Using MACE with MACE-MPA-0, we computed the minimum optical phonon frequency and shear modulus of 13 crystals of space group Pm. The table gives the values.

```
crystal        min. optical phonon at Γ (cm⁻¹)  shear modulus (GPa)
Hf3MoSi4                                  85.5                87.96
Ni4Ru4Si5Ge3                              85.0                81.38
Ni8Si7Ge                                 116.4                72.30
Hf2NbNiSi4                                87.7                67.73
Fe3Ni3AsP2                                81.6                62.29
HfCoSiGe                                  69.1                45.92
Ni3Pd2Pt3Si4                              50.7                37.92
ZrNb2Pb3O9                                23.8                35.55
CoNiPd2Si2Sn2                             71.2                28.74
Mg2Sn2SeS3                                43.9                28.13
Al4In4SbAs7                               40.6                25.03
Mg8Te3Se2S3                               39.0                16.82
ZnSnS2                                    70.2                10.71
```

Hf3MoSi4 came out with the highest shear modulus, 87.96 GPa, while ZnSnS2 had the lowest shear modulus, 10.71 GPa. There was a general trend in the table for the minimum optical phonon frequency to be higher when the shear modulus was higher. Comparing ZrNb2Pb3O9 with ZnSnS2 gave an exception. ZrNb2Pb3O9 had a higher shear modulus, 35.55 GPa against 10.71 GPa, and still a minimum optical phonon frequency that was lower, 23.8 cm⁻¹ against 70.2 cm⁻¹.